## Minimum direct gaps: calculated values for crystals that contain selenium

The table lists the minimum direct gaps of 7 crystals that contain selenium, calculated with PW91 in FLEUR. Structural relaxation preceded the calculations and was done with r2SCAN. No calculation is involved in the mean atomic mass, which follows from the composition given by the formula.

<table>
<tr><th>crystal</th><th>structure</th><th>mean atomic mass (u)</th><th>minimum direct gap (eV)</th></tr>
<tr><td>PbSe</td><td>rock salt</td><td>143.1</td><td>0.4</td></tr>
<tr><td>ZnCdSeS</td><td>P3m1</td><td>72.2</td><td>0.8</td></tr>
<tr><td>BaSe</td><td>rock salt</td><td>108.2</td><td>2.2</td></tr>
<tr><td>BeSe</td><td>P4_2/mnm</td><td>44.0</td><td>3.4</td></tr>
<tr><td>CaSe</td><td>rock salt</td><td>59.5</td><td>3.0</td></tr>
<tr><td>GaCuSe2</td><td>I-42d</td><td>72.8</td><td>0.1</td></tr>
<tr><td>BeCd2SeS2</td><td>P3m1</td><td>62.8</td><td>0.9</td></tr>
</table>

With some exceptions, the crystals with larger minimum direct gaps are those with lower mean atomic masses. The tendency does not hold for BaSe and ZnCdSeS. The minimum direct gap of BaSe, 2.2 eV, is larger than that of ZnCdSeS, 0.8 eV, but its mean atomic mass, 108.2 u, is higher than the 72.2 u of ZnCdSeS. BeSe has the largest minimum direct gap in the table (3.4 eV). The smallest minimum direct gap is found for GaCuSe2 (0.1 eV).